Crystals of two elements and their refractive index at 193 nm, extinction coefficient at 193 nm and reflectance at 589 nm

For 7 crystals of two elements, the refractive index at 193 nm, extinction coefficient at 193 nm and reflectance at 589 nm were calculated with LDA. The calculations were run in Elk, and the results are collected in the table below. The geometries used here come from an earlier relaxation with r2SCAN. The mean atomic mass is not a calculated result. It follows directly from the chemical formula.

| crystal | refractive index at 193 nm | extinction coefficient at 193 nm | reflectance at 589 nm (%) | mean atomic mass (u) |
|---|---|---|---|---|
| MoSi2 (P6_222) | 2.14 | 3.72 | 54.22 | 50.7 |
| MoGe2 (P6_222) | 1.61 | 3.58 | 58.58 | 80.4 |
| TiIr (CsCl type) | 1.10 | 2.50 | 46.90 | 120.0 |
| InTe (I4/mcm) | 0.85 | 1.97 | 49.63 | 121.2 |
| Hf5Si3 (P6_3/mcm) | 2.08 | 2.69 | 52.42 | 122.1 |
| W2Si (P-31m) | 1.28 | 2.77 | 53.77 | 131.9 |
| TaAg (CsCl type) | 1.97 | 2.45 | 54.05 | 144.4 |

The table shows a tendency for the reflectance at 589 nm to grow as the extinction coefficient at 193 nm grows. The tendency does not hold for Hf5Si3 and TaAg. Of the two, Hf5Si3 has the higher extinction coefficient at 193 nm, at 2.69 compared with 2.45. Its reflectance at 589 nm, however, is lower: 52.42 % compared with 54.05 %. The reflectance at 589 nm ranges from 46.90 % for TiIr to 58.58 % for MoGe2.